# Electron affinity and minimum direct gap of films with (010) faces

For this part of the report we calculated the electron affinity and minimum direct gap of 7 films with (010) faces using PBEsol in Quantum ESPRESSO 7.5, and the results are collected in the table.

```
crystal         crystal structure    film  electron affinity (eV)  minimum direct gap (eV)
KIO3(010)                  P2_1/m  12.7 Å                    2.71                      3.5
Sc2HfGeO7(010)                 Cm   4.4 Å                    2.43                      3.4
SiGeN2O(010)                   Cm   6.0 Å                    4.69                      1.9
Si2P2S(010)                Cmc2_1   9.4 Å                    4.37                      1.3
Ta2O5(010)                   Pmmn   6.5 Å                    3.73                      3.0
PbSO3(010)                 P2_1/m   8.0 Å                    3.46                      2.6
PbF2(010)                    Pnma   9.6 Å                    1.92                      4.2
```

PbF2(010) comes out with the largest minimum direct gap in the table, 4.2 eV, while Si2P2S(010) has the smallest, 1.3 eV. When we compare the minimum direct gap with the electron affinity, we see that a larger minimum direct gap usually comes with a smaller electron affinity. KIO3(010) and Sc2HfGeO7(010) depart from this pattern. The minimum direct gap is larger for KIO3(010) (3.5 eV) than for Sc2HfGeO7(010) (3.4 eV), yet the electron affinity of KIO3(010), at 2.71 eV, is larger than the 2.43 eV found for Sc2HfGeO7(010).